### Computed Poisson's ratio and density of states at the Fermi level for crystals with the fcc structure

For 13 crystals with the fcc structure, the table gives the Poisson's ratio and density of states at the Fermi level as obtained from PBEsol calculations carried out with VASP.

```
crystal  Poisson's ratio  DOS at the Fermi level (states/eV per atom)
Ag                  0.37                                        0.264
Au                  0.43                                        0.282
Cu                  0.34                                        0.296
Ir                  0.24                                        0.920
Ru                  0.25                                        1.052
Co                  0.29                                        1.189
Rh                  0.25                                        1.226
Hf                  0.30                                        1.414
Mn                  0.30                                        1.466
Ti                  0.35                                        1.643
Fe                  0.24                                        1.664
Pt                  0.39                                        1.950
Pd                  0.38                                        2.431
```

With 1.643 states/eV per atom and 1.664 states/eV per atom, Ti and Fe are close in density of states at the Fermi level, yet their Poisson's ratio is 0.35 and 0.24 respectively. Knowing the density of states at the Fermi level of a crystal in this table tells us little about its Poisson's ratio.